Table of change in volume per atom, substitution energy and distance to the site's neighbours for point defects in crystals that contain gallium

This table collects calculated values of change in volume per atom, substitution energy and distance to the site's neighbours for 7 point defects in crystals that contain gallium. The calculations used LDA as implemented in VASP.

| crystal | crystal structure | defect | change in volume (%) | substitution energy (eV) | mean distance to neighbours (Å) |
|---|---|---|---|---|---|
| GaAlN2 | P3m1 | Ge-doped, cell of 36 atoms | 1.1 | 2.77 | 1.901 |
| GaAl3As4 | R3m | Pb-doped, cell of 32 atoms | 2.5 | 2.09 | 2.695 |
| AlGaIn2As4 | R3m | Si-doped, cell of 32 atoms | 0.2 | 1.16 | 2.436 |
| Ga3AsPN | P3m1 | Te-doped, cell of 24 atoms | 4.5 | 1.12 | 2.585 |
| GaN | Cmc2_1 | Mg-doped, +1.2% biaxial strain in the (11-20) plane, cell of 32 atoms | 0.1 | 1.09 | 2.037 |
| Ga4AsP3 | P-4m2 | Al-doped, cell of 32 atoms | 0.2 | -0.31 | 2.383 |
| GaIn3N4 | Pm | Al-doped, cell of 32 atoms | -0.4 | -1.77 | 1.926 |

Crystals with a higher substitution energy tend to have a larger change in volume per atom as well. The tendency does not hold for Ge-doped GaAlN2 and Te-doped Ga3AsPN. Although the substitution energy is higher for Ge-doped GaAlN2, at 2.77 eV compared with 1.12 eV, its change in volume per atom of 1.1 % is smaller than the 4.5 % of Te-doped Ga3AsPN. At 2.77 eV, the substitution energy of Ge-doped GaAlN2 is the highest in the table. At the other end stands Al-doped GaIn3N4, with -1.77 eV. The defects are taken as neutral. Any atom added or removed is exchanged with its pure element.